The table lists minimum optical phonon frequency, maximum zone-centre phonon frequency without LO shift and mean nearest-neighbour distance for 12 crystals of space group Pnma, calculated with PET-OMat-S in UPET 0.3.1. Mean atomic masses are taken from the formulas, not from the calculations.

| crystal | min. optical phonon at Γ (cm⁻¹) | mean atomic mass (u) | max. phonon at Γ, no LO shift (cm⁻¹) | mean nearest-neighbour distance (Å) |
|---|---|---|---|---|
| PdSi | 81.88 | 67.3 | 359 | 2.46 |
| WPb2O5 | -95.56 | 84.8 | 835 | 2.08 |
| SnS | 29.68 | 75.4 | 274 | 2.65 |
| CsPbBr3 | 16.26 | 116.0 | 139 | 3.18 |
| LaF3 | 75.06 | 49.0 | 433 | 2.46 |
| NaCaAsO4 | 78.36 | 28.9 | 840 | 1.91 |
| Rh2P | 35.15 | 78.9 | 408 | 2.30 |
| Mg3AsN | -28.74 | 32.4 | 545 | 2.26 |
| SrCaO2 | -37.37 | 39.9 | 549 | 2.37 |
| PdGe | 83.53 | 89.5 | 226 | 2.52 |
| CsSnBr3 | -25.26 | 98.3 | 163 | 3.09 |
| CsSrBr3 | 14.86 | 92.0 | 171 | 3.19 |

Crystals with a higher maximum zone-centre phonon frequency without LO shift tend to have a smaller mean nearest-neighbour distance. Against the trend, SnS, although its maximum zone-centre phonon frequency without LO shift (274 cm⁻¹) is higher than that of PdGe (226 cm⁻¹), has a mean nearest-neighbour distance of 2.65 Å, which is larger than the 2.52 Å of PdGe. Averaged over the 3 crystals that contain oxygen, the maximum zone-centre phonon frequency without LO shift is 741 cm⁻¹. Over the others it is 302 cm⁻¹. The maximum zone-centre phonon frequency without LO shift is highest for NaCaAsO4 (840 cm⁻¹) and lowest for CsPbBr3 (139 cm⁻¹).

Where a frequency in the table is negative, the mode is imaginary. This indicates that the structure, as given, is not stable.